**Density and mean nearest-neighbour distance of crystals that contain oxygen**

For 12 crystals that contain oxygen, the density and mean nearest-neighbour distance were calculated with SevenNet-l3i5+D3(BJ). The calculations were run in SevenNet, and the results are collected in the table below.

```
crystal        structure  density (g/cm³)  mean nearest-neighbour distance (Å)
BiClO             P4/nmm             7.76                                2.572
NaLiO       half-Heusler             2.28                                2.214
NaScSn2O6         P4/mmm             5.22                                2.154
Mg3ZnO4             C2/m             4.43                                2.109
Zn3CdHg2O6            Cm             7.67                                2.055
LaYScAlO6             R3             5.28                                2.026
LaAlO3              R-3c             6.51                                2.023
ScGa2InO6          P-3m1             5.74                                1.989
Bi2SeO5             Aem2             7.51                                1.969
AlGa3O6               R3             5.78                                1.913
TiO2                 R32             1.91                                1.824
SiO2              P6_222             2.40                                1.618
```

The mean nearest-neighbour distance ranges from 1.618 Å for SiO2 to 2.572 Å for BiClO. The density does not follow the mean nearest-neighbour distance in any evident way. Zn3CdHg2O6 and LaYScAlO6 have nearly the same mean nearest-neighbour distance, at 2.055 Å and 2.026 Å. Their densities, however, differ clearly: 7.67 g/cm³ and 5.28 g/cm³.